Listed here are 14 films that contain tungsten with their mean nearest-neighbour distance and surface energy. The values were calculated with MACE-MPA-0, using MACE 0.3.16.

```
crystal        crystal structure    film  mean nearest-neighbour distance (Å)  surface energy (J/m²)
TiWO5(100)                Pmn2_1   9.5 Å                                1.833                    0.6
BaWO4(001)                I4_1/a   6.3 Å                                1.975                    0.4
WMoN(110)                 I4_1md   6.0 Å                                2.029                    2.3
NbCr2WN2(110)               P4mm   4.2 Å                                2.034                    1.9
YWO4(010)                   Cmmm  13.8 Å                                2.039                    0.6
WN(11-20)                WC type  11.5 Å                                2.116                    2.3
AlCoCuW(110)                P4mm   5.9 Å                                2.469                    2.1
NbWSi4(100)                 Cmmm   4.6 Å                                2.540                    1.7
WMo3(0001)                  R-3m   5.4 Å                                2.560                    3.4
W3Mo4(110)                  C2/m   4.3 Å                                2.576                    3.0
WMo(001)                    Imma   4.4 Å                                2.634                    2.8
Ir3W(0001)              P6_3/mmc   6.6 Å                                2.671                    2.6
W4Mo(0001)                  R-3m  13.6 Å                                2.680                    3.9
NbW(010)                    Cmme   9.1 Å                                2.745                    2.7
```

Crystals with a larger mean nearest-neighbour distance tend to have a higher surface energy as well, although the relation is not strict. Compared with WMoN(110), NbWSi4(100) has the larger mean nearest-neighbour distance (2.540 Å against 2.029 Å) and yet the lower surface energy (1.7 J/m² against 2.3 J/m²).